### Calculated Fermi velocity and lattice parameter a of crystals of the CsCl type

For 16 crystals of the CsCl type, the table lists Fermi velocity and lattice parameter a as calculated at the revPBE level in GPAW. The mean atomic mass needs no calculation. I derived it from the formula of each crystal.

| crystal | mean atomic mass (u) | mean Fermi velocity (×10⁵ m/s) | a (Å) |
|---|---|---|---|
| CoSi | 43.51 | 2.6 | 2.806 |
| FeCo | 57.39 | 3.7 | 2.871 |
| AlCo | 42.96 | 2.7 | 2.874 |
| AlFe | 41.41 | 3.0 | 2.898 |
| GaCo | 64.33 | 2.5 | 2.907 |
| VFe | 53.39 | 3.0 | 2.909 |
| TiFe | 51.86 | 4.1 | 2.973 |
| TiCo | 53.40 | 3.6 | 3.006 |
| AlRu | 64.03 | 5.3 | 3.020 |
| AlPd | 66.70 | 9.8 | 3.094 |
| NbCu | 78.23 | 3.9 | 3.143 |
| TiPd | 77.14 | 3.4 | 3.196 |
| InRh | 108.86 | 3.9 | 3.257 |
| ZrCu | 77.39 | 3.0 | 3.291 |
| InPd | 110.62 | 9.4 | 3.324 |
| InSb | 118.29 | 11.3 | 3.820 |

- On the whole, the lattice parameter a rises with the mean atomic mass, though not for every pair.
- FeCo goes against this. Its mean atomic mass is higher than that of TiFe (57.39 u against 51.86 u), yet its lattice parameter a is smaller (2.871 Å against 2.973 Å).
- The lattice parameter a ranges from 2.806 Å for CoSi to 3.820 Å for InSb.
- Taking only the 3 crystals that contain indium, the mean lattice parameter a is 3.467 Å, compared with 2.999 Å for all other entries.